### Band gap and effective electron mass of crystals that contain niobium

The band gap and effective electron mass of 7 crystals that contain niobium were calculated with PBEsol in VASP and are listed below.

```
crystal	band gap (eV)	electron mass (mₑ)
LaScTaNbO8 (P2)	3.5	2.037
Ta2NbAsO10 (Cm)	2.3	0.998
TaNbAl2O8 (Immm)	1.6	0.850
TaNbAg2O6 (R3)	1.6	0.602
Sc2NbPb4BiO12 (Pmm2)	0.8	0.570
Nb3VFe4Sb4 (P-43m)	0.3	0.400
Nb4Co4Si3Ge (P-43m)	0.8	0.215
```

LaScTaNbO8 has the largest band gap in the table, 3.5 eV, and Nb3VFe4Sb4 the smallest, 0.3 eV. Crystals with a larger effective electron mass mostly have a larger band gap as well. An exception: the effective electron mass of Nb3VFe4Sb4 is larger than that of Nb4Co4Si3Ge (0.400 mₑ against 0.215 mₑ), but its band gap is smaller (0.3 eV against 0.8 eV). For the 4 crystals that contain tantalum, the band gap averages 2.2 eV. For the remaining crystals it averages 0.6 eV.